Here you'll find 6 sheets that contain titanium. For each, the minimum direct gap, mean nearest-neighbour distance, ionisation energy and energy above the bulk were calculated with PBE+D3(BJ) in VASP.

```
crystal             form  minimum direct gap (eV)  mean nearest-neighbour distance (Å)  ionisation energy (eV)  energy above the bulk (J/m²)
Zr2TiSe3S3  single layer                    0.678                                2.513                    5.57                          0.45
TiSe2       single layer                    0.823                                2.549                    6.06                          0.57
TiSn2S6         2 layers                    0.919                                2.499                    6.39                          0.37
Ti2CO2          3 layers                    0.944                                1.879                    6.71                          0.58
TiCdCl6     single layer                    2.067                                2.396                    7.79                          0.18
TiSnF8      single layer                    3.900                                1.889                   10.71                          0.28
```

At 2.549 Å, the mean nearest-neighbour distance of TiSe2 is the largest mean nearest-neighbour distance here. The smallest mean nearest-neighbour distance is that of Ti2CO2, at 1.879 Å. Crystals with a larger minimum direct gap tend to have a smaller mean nearest-neighbour distance. TiSe2 and Zr2TiSe3S3 go against the trend. With 0.823 eV against 0.678 eV, TiSe2 has the larger minimum direct gap, yet its mean nearest-neighbour distance of 2.549 Å is larger than the 2.513 Å of Zr2TiSe3S3.